Films that contain oxygen: ionisation energy and band gap

For this report, 8 films that contain oxygen were studied. Their ionisation energy and band gap, as calculated with PBE in the unnamed plane-wave code, are shown in the table.

```
crystal        crystal structure    film  ionisation energy (eV)  band gap (eV)
SrCeO3(11-20)               P3m1   3.9 Å                   4.475           1.96
MgZn2O3(110)              Cmc2_1   9.7 Å                   5.697           1.85
ZnSnO3(001)                 C2/m   7.6 Å                   7.668           1.70
MgGeO3(001)                 C2/m  17.2 Å                   6.263           1.43
MgSnO3(11-20)                R-3   8.0 Å                   6.744           1.34
GeO2(110)                 rutile   9.5 Å                   7.629           1.20
TaNO(010)                 P2_1/c   7.6 Å                   3.286           0.70
InCuO2(11-20)               R-3m   6.7 Å                   4.744           0.30
```

Looking at the ionisation energy, the two ends of the range are ZnSnO3(001) with 7.668 eV and TaNO(010) with 3.286 eV. Comparing the ionisation energy with the band gap does not show a clear pattern in this table.